Crystals of space group I4/mmm that contain germanium and their density of states near the Fermi level, volume per atom and formation energy

We calculated the density of states near the Fermi level, volume per atom and formation energy of 15 crystals of space group I4/mmm that contain germanium. The method was r2SCAN. The calculations ran in VASP. The mean atomic mass comes from the formula alone. No calculation was needed for it.

```
crystal,DOS within 0.2 eV of the Fermi level (states/eV per atom),volume per atom (Å³),mean atomic mass (u),formation energy (eV/atom)
Y2GeO4,0.3,13.21,45,-2.43
W2Ge3,0.5,15.15,117,0.31
LuNi2Ge2,0.6,15.44,88,-0.67
NbGe2,0.3,16.23,79,-0.25
PtGe2,0.5,17.13,113,0.13
ScZn2Ge2,0.3,17.55,64,-0.22
LaCu2Ge2,0.3,18.07,82,-0.61
HfGe3,0.4,18.39,99,-0.10
NaZn2Ge2,0.2,18.81,60,-0.13
SiGe2,0.4,18.98,58,0.62
SrPd2Ge2,0.5,19.94,89,-0.74
SrZn2Ge2,0.2,20.28,73,-0.42
SrCd2Ge2,0.4,23.97,92,-0.36
CaGe2,0.4,25.05,62,-0.20
LaGe2,0.4,27.17,95,-0.51
```

No crystal in the table has a volume per atom above that of LaGe2, which is 27.17 Å³. No crystal has one below that of Y2GeO4, which is 13.21 Å³. The density of states near the Fermi level does not tell us much about the volume per atom here.